Calculated values of distance to the site's neighbours, maximum gap near the Fermi level, change in volume per atom and substitution energy are given for 6 zirconium-doped crystals. All calculations were carried out in the unnamed code at the PBEsol level.

```
crystal	crystal structure	defect	mean distance to neighbours (Å)	max. gap near the Fermi level (eV)	change in volume (%)	substitution energy (eV)
ScTaO4	Pnc2	Zr-doped, cell of 24 atoms	2.10	3.35	0.61	1.40
Ti4Bi2O11	C2/m	Zr-doped, cell of 34 atoms	2.07	2.20	2.75	-0.57
In2O3	R-3c	Zr-doped, cell of 30 atoms	2.12	1.17	1.20	-4.27
Ta2O5	Cmmm	Zr-doped, cell of 28 atoms	2.08	2.38	1.40	0.82
TiSiC2	R3m	Zr-doped, −1% biaxial strain in the (0001) plane, cell of 64 atoms	2.12	1.15	0.48	0.55
Sc3Zn2InO8	Cm	Zr-doped, cell of 28 atoms	2.02	2.24	1.33	1.45
```

The substitution energies roughly follow the maximum gaps near the Fermi level, with the higher substitution energies found mostly among the crystals of larger maximum gap near the Fermi level. A counterexample is Zr-doped ScTaO4, whose maximum gap near the Fermi level (3.35 eV) is larger than that of Zr-doped Sc3Zn2InO8 (2.24 eV) but whose substitution energy (1.40 eV) is lower than the value for Zr-doped Sc3Zn2InO8 (1.45 eV).

Energies are given for neutral defects, with the pure elements as reference for the exchanged atoms.